# Band gap and formation energy of crystals of space group R3m that contain oxygen: calculated values

We calculated the band gap and formation energy of 9 crystals of space group R3m that contain oxygen with PBEsol, using Quantum ESPRESSO, and collected the results in the table below. The column for mean atomic mass followed from the composition alone and did not depend on the calculations.

| crystal | band gap (eV) | formation energy (eV/atom) | mean atomic mass (u) |
|---|---|---|---|
| MgZn3O4 | 1.0 | −1.7627 | 35.56 |
| YCuSO | 1.0 | −1.9459 | 50.13 |
| Si3SnO8 | 3.2 | −2.3944 | 27.58 |
| ZrHf2SiO8 | 2.4 | −3.0715 | 50.36 |
| LiVSO | 0.0 | −1.6404 | 26.49 |
| LiMg2Mn3O8 | 0.0 | −2.1470 | 24.88 |
| Sr3VPO8 | 3.8 | −2.9710 | 36.37 |
| ZrHf2TiO8 | 2.0 | −3.3770 | 52.01 |
| ZnGaAuO4 | 0.0 | −1.0030 | 56.58 |

The data showed a general tendency for the formation energy to be lower where the band gap was larger. The tendency did not hold for MgZn3O4 compared with LiMg2Mn3O8: with a larger band gap (1.0 eV against 0.0 eV), MgZn3O4 had a higher formation energy, −1.7627 eV/atom against −2.1470 eV/atom.